Calculated mean nearest-neighbour distance, formation energy and density of crystals that contain nickel

Below are 13 crystals that contain nickel with their mean nearest-neighbour distance, formation energy and density, as calculated using UPET with PET-OMat-S. Mean atomic mass in the table comes from the chemical formula, not from the calculations. Some of these crystals exist only on paper, and calculations like these do not tell which ones can be made.

| crystal | structure | mean atomic mass (u) | mean nearest-neighbour distance (Å) | formation energy (eV/atom) | density (g/cm³) |
|---|---|---|---|---|---|
| Co4Ni2PtIrSi8 | Cm | 60.32 | 2.3032 | −0.5556 | 7.88 |
| Co2NiSi6 | Immm | 38.34 | 2.3150 | −0.4422 | 4.95 |
| Hf6CoNi3Si6 | Cm | 92.15 | 2.4511 | −0.8583 | 10.04 |
| Al3FeNi3Cu | P4mm | 47.05 | 2.4643 | −0.4314 | 6.67 |
| Fe2Co7Ni | P3m1 | 58.29 | 2.4644 | 0.0282 | 8.98 |
| LaNi2PbS6 | Fm-3m | 65.59 | 2.4695 | −0.5492 | 5.74 |
| Al6Co3Ni2Ag | P-3m1 | 47.00 | 2.4731 | −0.4529 | 6.20 |
| MnFe2Co4Ni5 | Pmmm | 57.99 | 2.4803 | −0.0406 | 8.71 |
| FeNi9Pt2 | Cmmm | 81.19 | 2.5020 | −0.0719 | 11.47 |
| Mn2FeNi5 | Pmmm | 57.40 | 2.5029 | −0.0775 | 8.37 |
| In2Ni6CuAu3 | Pmm2 | 103.02 | 2.5205 | 0.0308 | 10.61 |
| Ni2Cu3Au4Sn3 | P3m1 | 121.00 | 2.6186 | 0.0094 | 11.54 |
| AlIn5Ni2 | P2/m | 89.81 | 2.7580 | 0.0940 | 7.12 |

Where formation energy is higher, mean nearest-neighbour distance is usually larger too. Compare Fe2Co7Ni with Mn2FeNi5. The formation energy of Fe2Co7Ni is higher (0.0282 eV/atom against −0.0775 eV/atom), yet its mean nearest-neighbour distance (2.4644 Å) is smaller than that of Mn2FeNi5 (2.5029 Å).

Likewise, Co2NiSi6 shows a higher formation energy than LaNi2PbS6 (−0.4422 eV/atom vs. −0.5492 eV/atom), while its mean nearest-neighbour distance is smaller (2.3150 Å vs. 2.4695 Å). Splitting the table, the 3 crystals that contain silicon average −0.6187 eV/atom in formation energy, while the remaining ones average −0.1461 eV/atom. Of all entries, AlIn5Ni2 has the highest formation energy at 0.0940 eV/atom, while Hf6CoNi3Si6 has the lowest at −0.8583 eV/atom.